For 9 crystals that contain beryllium, the table gives the volume per atom and density, as calculated with LDA in VASP. The mean atomic mass is not a calculated result. It follows from the formula.

| crystal | mean atomic mass (u) | volume per atom (Å³) | density (g/cm³) |
|---|---|---|---|
| BeAu (P2_13) | 103 | 12.39 | 13.8 |
| BeCo (CsCl type) | 34 | 8.18 | 6.9 |
| LaBeO3 (cubic perovskite) | 39 | 9.49 | 6.9 |
| Be3Pd (I4/mmm) | 33 | 9.46 | 5.9 |
| LaBe (CsCl type) | 74 | 21.56 | 5.7 |
| BeSe2 (C2/c) | 56 | 18.01 | 5.1 |
| Be3N2 (P6_3/mmc) | 11 | 6.59 | 2.8 |
| Be2C (antifluorite) | 10 | 6.49 | 2.6 |
| BeS (zinc blende) | 21 | 13.82 | 2.5 |

The density is highest for BeAu (13.8 g/cm³) and lowest for BeS (2.5 g/cm³). In most cases, the crystal with the higher density also has the higher mean atomic mass.

An exception: the density of BeCo is higher than that of LaBe (6.9 g/cm³ against 5.7 g/cm³), but its mean atomic mass is lower (34 u against 74 u). Density is mean atomic mass over volume per atom. For LaBe the denominator is 21.56 Å³, for BeCo it is 8.18 Å³, and this difference outweighs the heavier atoms of LaBe. Hence LaBe is less dense than BeCo.